## Calculated change in volume per atom, distance to the site's neighbours and maximum gap near the Fermi level of magnesium-doped crystals

Here are 15 magnesium-doped crystals with their change in volume per atom, distance to the site's neighbours and maximum gap near the Fermi level, all calculated with r2SCAN in the unnamed code.

\begin{tabular}{lrrrrr}
\hline
crystal & crystal structure & defect & change in volume (\%) & mean distance to neighbours (Å) & max. gap near the Fermi level (eV) \\
\hline
LiZrAlPd & F-43m & Mg-doped, cell of 32 atoms & 1.28 & 2.8027 & 0.5 \\
Al2InSb3 & Cm & Mg-doped, cell of 24 atoms & 0.97 & 2.7763 & 1.1 \\
PbS & rock salt & Mg-doped, cell of 32 atoms & -1.91 & 2.7696 & 0.7 \\
NbAu3Te4 & P-43m & Mg-doped, cell of 32 atoms & 1.42 & 2.7515 & 0.8 \\
SiSn & Imm2 & Mg-doped, cell of 30 atoms & 1.60 & 2.7241 & 0.4 \\
Cd2TeSe & P3m1 & Mg-doped, cell of 32 atoms & -0.36 & 2.7150 & 0.7 \\
BaSi2 & Pnma & Mg-doped, cell of 24 atoms & 0.46 & 2.6826 & 0.6 \\
Ag3Br2Cl & P-3m1 & Mg-doped, cell of 24 atoms & 0.56 & 2.6151 & 1.1 \\
Si3Ge & P3m1 & Mg-doped, cell of 36 atoms & 1.42 & 2.5770 & 0.4 \\
AlInP2 & P3m1 & Mg-doped, cell of 32 atoms & 0.77 & 2.5168 & 1.9 \\
CdS & wurtzite & Mg-doped, cell of 36 atoms & -0.61 & 2.4611 & 1.7 \\
Y3Sc2InN6 & P3m1 & Mg-doped, cell of 36 atoms & -1.38 & 2.3669 & 1.0 \\
YScIn2N4 & R-3m & Mg-doped, cell of 32 atoms & -0.19 & 2.3109 & 2.3 \\
Sc2GaN3 & Cmc2\_1 & Mg-doped, cell of 36 atoms & -0.43 & 2.2097 & 1.6 \\
Al2GaInN4 & Cm & Mg-doped, cell of 32 atoms & 1.31 & 2.0603 & 2.3 \\
\hline
\end{tabular}

Averaged over the crystals that contain nitrogen, 4 in all, the maximum gap near the Fermi level is 1.8 eV. For the rest it is 0.9 eV. On the whole, the distance to the site's neighbours falls as the maximum gap near the Fermi level rises: where the maximum gap near the Fermi level is larger, the distance to the site's neighbours tends to be smaller. Compare Mg-doped Al2InSb3 with Mg-doped Si3Ge. The maximum gap near the Fermi level is 1.1 eV for Mg-doped Al2InSb3 and 0.4 eV for Mg-doped Si3Ge. The distance to the site's neighbours is 2.7763 Å and 2.5770 Å. So Mg-doped Al2InSb3 has the larger maximum gap near the Fermi level and yet the larger distance to the site's neighbours.